**Densities of states near the Fermi level of crystals of space group R-3m, calculated values**

This entry collects the densities of states near the Fermi level of 7 crystals of space group R-3m. The values are results of PBE calculations performed with FLEUR. The crystal structures had previously been relaxed with PBE+D3(BJ), and these calculations were made on the relaxed structures. The values of mean atomic mass are taken from the formula of each crystal and were not calculated.

```
crystal,mean atomic mass (u),DOS within 0.2 eV of the Fermi level (states/eV per atom)
Nb2CS2,52.4,0.293
P5I2,58.4,0.334
TaS2,81.7,0.473
Sc2Te2Se,84.8,0.114
Ga2Te2Se,94.7,0.388
In3Te4,122.1,0.237
Bi3Se4,134.7,0.396
```

The density of states near the Fermi level and the mean atomic mass do not appear to be related in any systematic way here.